### Overview of density and refractive index for crystals of space group Pm-3m

For 8 crystals of space group Pm-3m, the table lists density and refractive index. These are calculated values, obtained with PBE in VASP. Just to be clear, the mean atomic masses are not computed results but are simply derived from the formulae.

```
crystal	density (g/cm³)	long-wavelength refractive index	mean atomic mass (u)
Na3LiF4	2.6	1.374	18.99
RbNa3H4	1.8	1.767	19.81
CaMg3F8	3.3	1.471	22.08
Na4BrCl3	2.4	1.603	34.78
Rb3NaH4	2.4	1.717	35.43
Ce3HfO8	7.8	2.718	60.57
Ag4BrCl3	5.6	2.273	77.22
Ba4Se3O	4.9	2.279	100.28
```

Broadly, the higher the refractive index, the higher the mean atomic mass, though the rule is not strict. RbNa3H4 goes against this: its refractive index is higher than that of Na4BrCl3 (1.767 against 1.603), yet its mean atomic mass is lower (19.81 u against 34.78 u). The mean refractive index is 1.615 for the 4 crystals that contain sodium and 2.185 for all the others. Ce3HfO8 has the highest refractive index in the table, at 2.718, and Na3LiF4 the lowest, at 1.374.